Calculated maximum shift of a host atom, outward shift of the neighbours, defect formation energy and gap between filled and empty levels for point defects in crystals that contain aluminium

In this experiment 7 point defects in crystals that contain aluminium were calculated with PBE in VASP, and their maximum shift of a host atom, outward shift of the neighbours, defect formation energy and gap between filled and empty levels are set out below.

| crystal | crystal structure | defect | max. shift of a host atom (Å) | mean outward shift of neighbours (Å) | defect formation energy (eV) | gap between filled and empty levels (eV) |
|---|---|---|---|---|---|---|
| Al3InO6 | R3 | O vacancy (4-fold site), cell of 39 atoms | 0.54 | -0.05 | 4.5 | 2.55 |
| Al2GaInO6 | Cm | O vacancy (next to 2 Al and 1 Ga), cell of 29 atoms | 0.43 | -0.02 | 4.6 | 2.02 |
| Al3In3As5P | Pmm2 | As-on-In antisite (site 2 of 3), cell of 24 atoms | 0.02 | -0.01 | 1.6 | 0.35 |
| AlSb | Cmc2_1 | Sb vacancy, +1.2% biaxial strain in the (11-20) plane, cell of 31 atoms | 0.76 | -0.12 | 3.2 | 0.02 |
| AlGa4As5 | R3m | As vacancy (site 4 of 5), cell of 29 atoms | 0.47 | -0.19 | 3.1 | 0.00 |
| Al2CuAgO4 | P-6m2 | Ag vacancy, cell of 31 atoms | 0.05 | 0.05 | 0.7 | 0.00 |
| Sc2AlN3 | I4/mmm | N vacancy (next to 4 Al and 2 Sc), cell of 29 atoms | 0.27 | 0.11 | 2.6 | 0.00 |

A mean gap between filled and empty levels of 1.64 eV is found for the 3 crystals that contain indium, and of 0.01 eV for the rest. Sorting the table by defect formation energy shows the gap between filled and empty levels increasing for the most part. The tendency fails for the As vacancy in AlGa4As5 relative to the As-on-In antisite in Al3In3As5P: the defect formation energy is higher for the As vacancy in AlGa4As5 (3.1 eV, as against 1.6 eV), whereas the gap between filled and empty levels is smaller (0.00 eV, as against 0.35 eV).

The defects are treated as neutral, and the pure elements serve as the reference for the atoms exchanged.